### The minimum direct gap and density of crystals of three elements

I used GPAW 26.7.0 with PW91 to calculate the minimum direct gap and density for 11 crystals of three elements. The table gives the values I obtained.

<table>
<tr><th>crystal</th><th>minimum direct gap (eV)</th><th>density (g/cm³)</th></tr>
<tr><td>TiPtSi (half-Heusler)</td><td>1.717</td><td>8.756</td></tr>
<tr><td>SrPbF4 (R-3m)</td><td>4.976</td><td>5.956</td></tr>
<tr><td>RbLuSe2 (R-3m)</td><td>2.556</td><td>5.806</td></tr>
<tr><td>SiGeO4 (Cmmm)</td><td>2.631</td><td>5.123</td></tr>
<tr><td>Cs2SnBr6 (Fm-3m)</td><td>1.444</td><td>4.055</td></tr>
<tr><td>AlIn2P3 (I-4m2)</td><td>1.133</td><td>3.979</td></tr>
<tr><td>RbAlO2 (Fd-3m)</td><td>3.366</td><td>3.570</td></tr>
<tr><td>AlBN2 (R3m)</td><td>3.990</td><td>3.268</td></tr>
<tr><td>GaAlP2 (P3m1)</td><td>1.516</td><td>3.128</td></tr>
<tr><td>Si2SnO6 (C222)</td><td>3.255</td><td>3.007</td></tr>
<tr><td>SnSiO4 (F-43m)</td><td>2.850</td><td>2.561</td></tr>
</table>

At the top of the range for density is TiPtSi with 8.756 g/cm³, and at the bottom is SnSiO4 with 2.561 g/cm³. For these crystals, knowing the minimum direct gap does not tell me much about the density.